Listed below are the effective hole mass and effective electron mass of 13 crystals that contain mercury. All values were calculated with r2SCAN in VASP 6.6.1.

```
crystal	hole mass (mₑ)	electron mass (mₑ)
Cd4HgSe5 (I-4m2)	0.172	0.06
Mg2Hg2Te3Se (Fmm2)	0.235	0.10
Zn2CdHg3S6 (P3m1)	0.289	0.09
Li2HgSiSe4 (I-42m)	1.357	0.19
GaAgHg2S4 (Pmn2_1)	0.267	0.09
ZnHgSnTe3 (Cm)	0.552	0.38
MgCdHg2SeS3 (Pm)	0.247	0.09
MgHgTeSe (Pmm2)	0.225	0.10
Mg3Zn4HgS8 (R3m)	0.469	0.20
ZnCd3HgSe5 (Cc)	0.192	0.07
Mg2BeCd2HgTe6 (Pm)	0.289	0.15
MgCd2HgS4 (Cm)	0.503	0.17
CdHgS2 (Pca2_1)	0.239	0.08
```

In the table, the largest effective hole mass belongs to Li2HgSiSe4 (1.357 mₑ) and the smallest effective hole mass to Cd4HgSe5 (0.172 mₑ). The crystals with a larger effective hole mass mostly also have a larger effective electron mass. Zn2CdHg3S6 runs against this tendency: its effective hole mass is larger than that of Mg2Hg2Te3Se (0.289 mₑ vs. 0.235 mₑ), but its effective electron mass is smaller (0.09 mₑ vs. 0.10 mₑ).